## Effective electron mass and effective hole mass for a set of crystals that contain tellurium

The following table gathers calculated effective electron mass and effective hole mass for 9 crystals that contain tellurium. The calculations were performed in GPAW 26.7.0 at the PBEsol level. The calculations start from structures that had been relaxed with rev-vdW-DF2. The mean atomic mass depends only on the formula and is therefore not a calculated quantity.

| crystal | electron mass (mₑ) | hole mass (mₑ) | mean atomic mass (u) |
|---|---|---|---|
| GeBi3SbTe7 (P3m1) | 0.110 | 0.065 | 142.88 |
| GeBiSbTe4 (R3m) | 0.115 | 0.063 | 130.54 |
| Ge2BiSbTe5 (P3m1) | 0.119 | 0.057 | 123.78 |
| Ga4TeSe2S (Cm) | 0.176 | 0.280 | 74.56 |
| Sn2Pb2Te3Se (Pm) | 0.180 | 0.204 | 139.20 |
| Pb4TeSe2S (Pm) | 0.367 | 0.221 | 143.30 |
| ScGe2SbTe5 (P3m1) | 0.424 | 0.109 | 105.55 |
| MoTe2 (P6_3/mmc) | 0.484 | 1.502 | 117.05 |
| Sc4GeTe7 (P-3m1) | 0.581 | 0.340 | 95.47 |

The effective hole mass is largest for MoTe2, with 1.502 mₑ, and smallest for Ge2BiSbTe5, with 0.057 mₑ. On the whole, crystals with a larger effective electron mass also have a larger effective hole mass, though the tendency is not without exceptions. Compare ScGe2SbTe5 with Ga4TeSe2S. With 0.424 mₑ against 0.176 mₑ, ScGe2SbTe5 has a larger effective electron mass, yet its effective hole mass of 0.109 mₑ is smaller than the 0.280 mₑ of Ga4TeSe2S. The tendency is also broken by Ge2BiSbTe5 and GeBi3SbTe7. Of the two, Ge2BiSbTe5 has the larger effective electron mass, 0.119 mₑ as against 0.110 mₑ, while its effective hole mass (0.057 mₑ) is nonetheless smaller than that of GeBi3SbTe7 (0.065 mₑ). If one separates the 4 crystals that contain antimony from the others, the mean effective hole mass is 0.073 mₑ in the first group and 0.509 mₑ in the second.